### Crystals that contain oxygen: maximum zone-centre phonon frequency without LO shift, mean nearest-neighbour distance and minimum optical phonon frequency

Below are 16 crystals that contain oxygen with their maximum zone-centre phonon frequency without LO shift, mean nearest-neighbour distance and minimum optical phonon frequency, calculated with SevenNet-l3i5+D3(BJ) using SevenNet. Unlike the other columns, the mean atomic mass needs no calculation. The formula gives it.

```
crystal,structure,"max. phonon at Γ, no LO shift (cm⁻¹)",mean nearest-neighbour distance (Å),mean atomic mass (u),min. optical phonon at Γ (cm⁻¹)
MgTiO3,P4mm,820.82,1.8849,24.0,112.21
ZrHfO4,Cmmm,775.19,2.0938,55.6,109.32
Na2HfZnO4,C2/m,602.39,2.1725,44.2,103.40
CsLiTaNbO6,R3m,865.21,2.0200,51.0,93.25
CeZrS2O2,R3m,509.48,2.3626,54.6,79.91
Na2InH4BrO4,P4/nmm,3558.23,1.4258,25.7,65.90
ZnAl2SnO6,P-3m1,877.83,1.9005,33.4,60.21
CdPdO3,Cc,601.52,2.0012,53.4,55.03
ScInO3,Cm,637.46,2.0652,41.6,54.58
YTaPb2O6,Amm2,766.41,2.0634,78.0,38.73
MgHf2ZnO6,Pmc2_1,749.72,2.0342,54.3,-44.03
BaSrTi2O6,Amm2,707.36,2.0735,41.7,-46.94
LiBiO2,R-3m,456.79,2.3510,62.0,-94.60
BaAl2PbO6,R32,727.61,2.0308,49.4,-145.55
BaZrGe2O7,Imma,791.04,1.9967,44.2,-148.39
SrY2SnO6,R32,657.22,2.1097,48.0,-183.68
```

- Of all entries, CeZrS2O2 has the largest mean nearest-neighbour distance (2.3626 Å) and Na2InH4BrO4 the smallest mean nearest-neighbour distance (1.4258 Å).
- Where the mean nearest-neighbour distance is larger, the maximum zone-centre phonon frequency without LO shift is usually lower.
- ZrHfO4 and CdPdO3 go against this. ZrHfO4 has the larger mean nearest-neighbour distance (2.0938 Å against 2.0012 Å), yet its maximum zone-centre phonon frequency without LO shift is higher (775.19 cm⁻¹ against 601.52 cm⁻¹).

If a frequency below is negative, it is imaginary. In that case the structure is not stable in the form shown.